Here we collect the band gap and volume per atom of 9 crystals that contain oxygen. The values come from calculations with AM05, run in VASP. The column for mean atomic mass does not come from the calculations. It is taken from the formula.

| crystal | structure | mean atomic mass (u) | band gap (eV) | volume per atom (Å³) |
|---|---|---|---|---|
| ZnCdO2 | R-3m | 52.45 | 0.0 | 11.352 |
| NaHO | Cmcm | 13.33 | 3.0 | 10.877 |
| Ba2ZrHfO6 | P4/mmm | 64.04 | 3.3 | 14.482 |
| ZrTiPb2O6 | I4mm | 64.95 | 2.2 | 13.450 |
| SrSiO3 | cubic perovskite | 32.74 | 2.9 | 9.801 |
| AlBiO3 | cubic perovskite | 56.79 | 1.5 | 10.543 |
| BaHgO2 | R-3m | 92.48 | 2.4 | 24.262 |
| LaScAl2O6 | P4/mmm | 33.38 | 2.0 | 10.092 |
| MgHgO2 | P3m1 | 64.22 | 0.0 | 14.514 |

- The volume per atom ranges from 9.801 Å³ for SrSiO3 to 24.262 Å³ for BaHgO2.
- The mean atomic mass tends to follow the volume per atom. When the volume per atom is larger, the mean atomic mass is mostly higher.
- NaHO and LaScAl2O6 go against this trend. NaHO has the larger volume per atom of the two, 10.877 Å³ against 10.092 Å³. Yet its mean atomic mass is lower: 13.33 u against 33.38 u.